### Computed values of volume per atom and minimum direct gap for crystals of space group R-3m that contain oxygen

For 9 crystals of space group R-3m that contain oxygen, the volume per atom and minimum direct gap were calculated with LDA, using CP2K 2026.2. The results are given in the table below.

\begin{tabular}{lrr}
\hline
crystal & volume per atom (Å³) & minimum direct gap (eV) \\
\hline
RbKPb2O3 & 22.1 & 1.292 \\
RbLaO2 & 18.9 & 3.109 \\
KLaO2 & 17.7 & 3.485 \\
LaCuO2 & 17.5 & 2.437 \\
NaInO2 & 12.0 & 2.179 \\
Sc3NO3 & 12.0 & 1.744 \\
Mg3ZnO4 & 9.3 & 3.243 \\
Al3NO3 & 8.9 & 4.373 \\
B6O & 7.1 & 2.026 \\
\hline
\end{tabular}

The largest minimum direct gap in the table belongs to Al3NO3, at 4.373 eV, and the smallest to RbKPb2O3, at 1.292 eV. In this set of crystals, the minimum direct gap does not follow the volume per atom in any recognizable way.